### Results for point defects in crystals that contain gallium: outward shift of the neighbours, maximum shift of a host atom and defect formation energy

Calculations with r2SCAN in the unnamed code yield the outward shift of the neighbours, maximum shift of a host atom and defect formation energy for 8 point defects in crystals that contain gallium. These values make up the table.

```
crystal      crystal structure                                             defect  mean outward shift of neighbours (Å)  max. shift of a host atom (Å)  defect formation energy (eV)
AlGa3In2N6                P3m1         Ga vacancy (site 1 of 3), cell of 35 atoms                                 0.258                           0.35                         7.468
Ga2Se3                  I4_1md                Se-on-Ga antisite, cell of 40 atoms                                 0.191                           0.49                         4.534
Sc3Ga2InN6                P3m1         Ga vacancy (site 1 of 2), cell of 47 atoms                                 0.127                           0.16                         5.794
Ga4InCu3O8                Pmm2  In-on-Ga antisite (site 1 of 2), cell of 32 atoms                                 0.114                           0.13                         1.458
InGaZnO4                   R3m                Ga-on-Zn antisite, cell of 28 atoms                                -0.103                           0.11                         0.064
Al2Ga2SbAs3               Amm2         As vacancy (site 2 of 2), cell of 47 atoms                                -0.167                           0.58                         4.111
K2Ga3                   I4/mmm         Ga vacancy (5-fold site), cell of 29 atoms                                -0.454                           2.18                         1.043
Al3Ga4Sb7                  R3m         Sb vacancy (site 3 of 7), cell of 41 atoms                                -0.501                           0.83                         3.824
```

Crystals with a larger outward shift of the neighbours tend to have a higher defect formation energy as well. The tendency does not hold for the Ga-on-Zn antisite in InGaZnO4 and the Sb vacancy in Al3Ga4Sb7. Although the outward shift of the neighbours is larger for the Ga-on-Zn antisite in InGaZnO4, at -0.103 Å compared with -0.501 Å, its defect formation energy of 0.064 eV is lower than the 3.824 eV of the Sb vacancy in Al3Ga4Sb7. The comparison of the In-on-Ga antisite in Ga4InCu3O8 and the As vacancy in Al2Ga2SbAs3 likewise runs against the tendency. The In-on-Ga antisite in Ga4InCu3O8 has an outward shift of the neighbours of 0.114 Å, which is larger than the -0.167 Å of the As vacancy in Al2Ga2SbAs3. Its defect formation energy of 1.458 eV is nevertheless lower than the 4.111 eV of the As vacancy in Al2Ga2SbAs3. Among these crystals, the Ga vacancy in AlGa3In2N6 reaches the largest outward shift of the neighbours. The crystal with the smallest outward shift of the neighbours is the Sb vacancy in Al3Ga4Sb7. A mean outward shift of the neighbours of 0.099 Å holds for the 4 crystals that contain indium. The rest have a mean of -0.233 Å.